# Results for crystals that contain copper: mean nearest-neighbour distance and density

The following table gives the mean nearest-neighbour distance and density for 12 crystals that contain copper. The values are results of PBE calculations run in VASP 6.6.1. The mean atomic mass is obtained from the formula of each compound and is therefore not an outcome of the calculations.

| crystal | structure | mean atomic mass (u) | mean nearest-neighbour distance (Å) | density (g/cm³) |
|---|---|---|---|---|
| Ni3CuAu2Sn6 | P-3m1 | 112.2 | 2.6299 | 9.508 |
| AlNiCu | I4mm | 49.7 | 2.4840 | 6.779 |
| Al4NiCu2Ru | Cmmm | 49.3 | 2.5498 | 6.278 |
| AlGaCuO4 | R3m | 32.0 | 1.9154 | 4.993 |
| CuAuSn2 | C2/m | 124.5 | 2.7257 | 9.572 |
| InCuGeSnO6 | R3 | 46.6 | 1.9979 | 6.420 |
| Al4CoNiCu2 | P4/mmm | 44.1 | 2.5143 | 5.814 |
| YCuO2 | R-3m | 46.1 | 1.9488 | 4.896 |
| CuPdSn2 | P3m1 | 101.8 | 2.6965 | 8.479 |
| In2Cu2Te3S | C2 | 96.4 | 2.4930 | 5.587 |
| CuI | wurtzite | 95.2 | 2.6321 | 5.623 |
| Y2CuO4 | I4/mmm | 43.6 | 2.1168 | 5.762 |

In general, the mean atomic mass is higher where the density is higher. A counterexample is provided by InCuGeSnO6 and In2Cu2Te3S. The former has the higher density, 6.420 g/cm³ as opposed to 5.587 g/cm³, but the lower mean atomic mass, 46.6 u as opposed to 96.4 u. Since density is mean atomic mass over volume per atom, heavier atoms can be outweighed by a larger volume per atom. This is the case for In2Cu2Te3S, whose volume per atom of 28.665 Å³ exceeds the 12.045 Å³ of InCuGeSnO6, making In2Cu2Te3S the less dense of the two. Averaged over the 4 crystals that contain tin, the density is 8.495 g/cm³. The average for the other crystals is 5.716 g/cm³. The highest density in the table belongs to CuAuSn2 (9.572 g/cm³), whereas the lowest density is found for YCuO2 (4.896 g/cm³).